Crystals of space group I4/m that contain oxygen: band gaps

I calculated the band gaps of 10 crystals of space group I4/m that contain oxygen with SCAN. The program used was VASP 6.6.1. The results are collected in the table. A relaxation with PBE was done first. The calculations here use the resulting structures. The mean atomic mass is not a calculated result. It follows directly from the chemical formula.

```
crystal,mean atomic mass (u),band gap (eV)
Li4WO4,31,0.00
Sr2PtTeO6,59,0.17
Sr2ZrNbO6,46,0.00
Li4SnO4,23,1.84
Sr2NbRuO6,47,0.00
KRu4O8,44,0.00
Ca2NbRuO6,37,0.00
Sr2TiSnO6,44,3.29
PbTiO3,61,2.72
Sr2PtWO6,65,1.06
```

Knowing the band gap of a crystal in this table does not help much to guess its mean atomic mass.